Listed below are the elastic constant C12 and mean nearest-neighbour distance of 8 crystals that contain oxygen, as calculated with PBE in ABINIT. Unlike the other quantities, the mean atomic mass was not calculated but derived from the formula.

| crystal | structure | C12 (GPa) | mean nearest-neighbour distance (Å) | mean atomic mass (u) |
|---|---|---|---|---|
| BaO | rock salt | 43.0 | 2.80 | 77 |
| HgO | zinc blende | 78.6 | 2.29 | 108 |
| SnPbO3 | cubic perovskite | 86.0 | 2.23 | 75 |
| BaTaO3 | cubic perovskite | 96.1 | 2.23 | 73 |
| GeSnO3 | cubic perovskite | 86.3 | 2.20 | 48 |
| BaTiO3 | cubic perovskite | 103.3 | 2.18 | 47 |
| MgO | rock salt | 89.5 | 2.13 | 20 |
| TiGeO3 | cubic perovskite | 117.2 | 2.10 | 34 |

The elastic constant C12 is highest for TiGeO3 (117.2 GPa) and lowest for BaO (43.0 GPa). Across the table, a higher elastic constant C12 mostly coincides with a smaller mean nearest-neighbour distance. One deviation is seen for BaTaO3 compared with GeSnO3: the elastic constant C12 is higher for BaTaO3 (96.1 GPa) than for GeSnO3 (86.3 GPa), whereas the mean nearest-neighbour distance of BaTaO3 (2.23 Å) is larger than that of GeSnO3 (2.20 Å). The 5 crystals that have the cubic perovskite structure have a mean elastic constant C12 of 97.8 GPa, compared with 70.4 GPa for the remaining crystals.